Below you'll find 6 crystals of space group Pm-3m that contain carbon with their formation energy, density and lattice parameter a. These are calculated values. The method was PBEsol, run in CP2K 2026.2. Unlike the other columns, the mean atomic mass is fixed by the formula.

| crystal | formation energy (eV/atom) | density (g/cm³) | a (Å) | mean atomic mass (u) |
|---|---|---|---|---|
| HfAg3C | 0.89 | 10.7 | 4.3052 | 103 |
| Zr3TaC4 | -0.91 | 8.6 | 4.6016 | 63 |
| YAg3C | 0.53 | 8.3 | 4.3988 | 85 |
| ScAg3C | 0.57 | 7.9 | 4.3108 | 76 |
| AlFe3C | -0.17 | 6.7 | 3.7221 | 41 |
| Zr3VC4 | -0.69 | 6.6 | 4.5538 | 47 |

For lattice parameter a, Zr3TaC4 is at the top with 4.6016 Å. AlFe3C is at the bottom with 3.7221 Å. Lattice parameter a and formation energy mostly move in opposite directions. Where the lattice parameter a is larger, the formation energy is usually lower. ScAg3C is one case that doesn't fit. Its lattice parameter a of 4.3108 Å is larger than the 3.7221 Å of AlFe3C. Its formation energy of 0.57 eV/atom is higher than the -0.17 eV/atom of AlFe3C.